### Crystals that contain arsenic: density of states near the Fermi level and formation energy

Using CP2K 2026.2 with PBEsol, the density of states near the Fermi level and formation energy were calculated for 9 crystals that contain arsenic. The table below shows what came out. The mean atomic mass in the table comes from the formula of each crystal, not from the calculations.

```
crystal            mean atomic mass (u)  DOS within 0.2 eV of the Fermi level (states/eV per atom)  formation energy (eV/atom)
CoAs (wurtzite)                      67                                                        0.9                      0.1035
SrPdAs (P6_3/mmc)                    90                                                        0.7                     -0.8892
CoAs (Pnma)                          67                                                        0.6                     -0.2825
BaHgAs (P6_3/mmc)                   138                                                        0.6                     -0.6743
TaNbAs2 (Cm)                        106                                                        0.5                     -0.3539
BaCu2As2 (I4/mmm)                    83                                                        0.5                     -0.5036
HfAs (P6_3/mmc)                     127                                                        0.3                     -1.0830
TiWAsP (Imm2)                        84                                                        0.3                     -0.6812
Ta2AsP (Imm2)                       117                                                        0.1                     -0.7834
```

The formation energy spans a range from -1.0830 eV/atom for HfAs up to 0.1035 eV/atom for CoAs (wurtzite). These are the lowest and highest values in the table. In this table, a higher formation energy mostly comes with a lower mean atomic mass. We should read this as a tendency, since not every pair of crystals follows it. BaHgAs does not follow this pattern. Its formation energy of -0.6743 eV/atom is higher than the -0.8892 eV/atom of SrPdAs, yet its mean atomic mass, 138 u, is higher than that of SrPdAs (90 u). A second exception appears when we compare TaNbAs2 with TiWAsP. The formation energy of TaNbAs2 is -0.3539 eV/atom, against -0.6812 eV/atom for TiWAsP, yet its mean atomic mass of 106 u is higher than the 84 u of TiWAsP. Looking only at the formation energy, we could hardly tell BaHgAs (-0.6743 eV/atom) from TiWAsP (-0.6812 eV/atom). Their mean atomic mass, however, is clearly different, with 138 u for BaHgAs and 84 u for TiWAsP.